### Electron affinity and ionisation energy of films with (11-20) faces

In this exercise we look at 15 films with (11-20) faces. Their electron affinity and ionisation energy were calculated with r2SCAN, using VASP, and are listed in the table.

```
crystal	crystal structure	film	electron affinity (eV)	ionisation energy (eV)
MgSiO3(11-20)	R3c	4.8 Å	2.5	6.549
ZnS(11-20)	R3m	3.8 Å	2.9	6.403
MgCdS2(11-20)	R3m	6.1 Å	3.4	6.279
AlInP2(11-20)	R3m	6.0 Å	4.7	5.685
CdTe(11-20)	wurtzite	13.8 Å	3.8	5.609
MgZn2Cd2Te5(11-20)	R3m	6.7 Å	3.4	5.575
AlInSbP(11-20)	R3m	8.6 Å	3.9	5.310
Hg2TeSe(11-20)	R3m	9.1 Å	4.4	5.310
Al3Ga2Sb5(11-20)	R3m	4.3 Å	3.7	5.233
GaInSbP(11-20)	P3m1	6.3 Å	4.6	5.105
SiGe(11-20)	wurtzite	9.8 Å, H-capped	3.1	4.724
ScInCu2O4(11-20)	P-3m1	4.9 Å	3.6	4.327
Na2PtC2(11-20)	P-3m1	6.8 Å	3.5	3.649
CsCrS2(11-20)	R-3m	5.5 Å	2.7	3.096
SrZrPI(11-20)	R3m	8.1 Å	2.1	2.272
```

No clear connection between ionisation energy and electron affinity appears among the crystals listed. A mean electron affinity of 4.2 eV is found for the 4 crystals that contain indium, and one of 3.2 eV for the others.

AlInP2(11-20) has the largest electron affinity in the table, 4.7 eV, and SrZrPI(11-20) the smallest, 2.1 eV. Similar ionisation energy does not mean similar electron affinity. For AlInP2(11-20) and MgZn2Cd2Te5(11-20) the ionisation energy is 5.685 eV and 5.575 eV, the electron affinity 4.7 eV and 3.4 eV.